Calculated electron affinity, ionisation energy and band gap of films that contain selenium

For 11 films that contain selenium, we calculated the electron affinity, ionisation energy and band gap with r2SCAN+rVV10, using VASP 6.6.1, and the results are collected in the table below. The calculations start from structures that had already been relaxed with PBEsol.

```
crystal         crystal structure                     film  electron affinity (eV)  ionisation energy (eV)  band gap (eV)
Rb2Se(111)           antifluorite                    9.2 Å                    1.05                    3.20            2.1
GaAgSeS(010)                   Cc                    8.2 Å                    4.09                    5.93            1.8
SnPb4Se5(100)              I4/mmm                    4.3 Å                    3.26                    4.82            1.6
SnSe2(110)                  I-42d                    8.2 Å                    4.76                    6.20            1.4
Pb4TeSe2S(100)             I4/mmm                    6.2 Å                    3.02                    4.33            1.3
Bi2Se3(100)                  Pnma                   17.5 Å                    4.28                    5.49            1.2
Ge3TeSeS(010)                  Cm                    4.0 Å                    3.92                    5.08            1.2
PbSe(001)               rock salt                    9.2 Å                    3.58                    4.54            1.0
V2SeO4(010)                     –  12 Å, Se at the surface                    5.47                    6.41            0.9
TaSeN(001)                 P2_1/c                   11.2 Å                    5.54                    5.84            0.3
Cd2SeS(110)                P4/mmm                   13.8 Å                    5.10                    5.26            0.2
```

There is a broad tendency for the ionisation energy to be higher in crystals whose electron affinity is larger. An exception is Cd2SeS(110): its electron affinity is larger than that of GaAgSeS(010) (5.10 eV against 4.09 eV), yet its ionisation energy is lower (5.26 eV against 5.93 eV).